## Calculated minimum direct gaps of crystals of space group Pm

Below, the minimum direct gaps are listed for 8 crystals of space group Pm. These values were obtained from calculations with PBE+D3(BJ) in GPAW 26.7.0. The calculations were done on structures that had previously been relaxed with PBE. The mean atomic mass in the table was not calculated but follows from the formula of each crystal.

| crystal | mean atomic mass (u) | minimum direct gap (eV) |
|---|---|---|
| AlIn3AsP3 | 67.4 | 0.783 |
| Zn8SeS7 | 51.7 | 1.784 |
| AlGa5As3P3 | 57.8 | 1.004 |
| MgZnO2 | 30.4 | 1.886 |
| Si2Ge3SnN8 | 36.1 | 2.088 |
| Si5GeN8 | 23.2 | 4.076 |
| MgGeO2 | 32.2 | 1.517 |
| SiGePbN4 | 52.0 | 0.535 |

Of all crystals listed, Si5GeN8 has the largest minimum direct gap, at 4.076 eV, and SiGePbN4 the smallest, at 0.535 eV. A tendency can be seen for the minimum direct gap to be smaller where the mean atomic mass is higher. An exception is seen with AlIn3AsP3 and SiGePbN4: AlIn3AsP3 has the higher mean atomic mass (67.4 u against 52.0 u), yet its minimum direct gap (0.783 eV) is larger than that of SiGePbN4 (0.535 eV). It should be kept in mind that these calculations do not establish whether every crystal listed can be made. Some are known only on paper.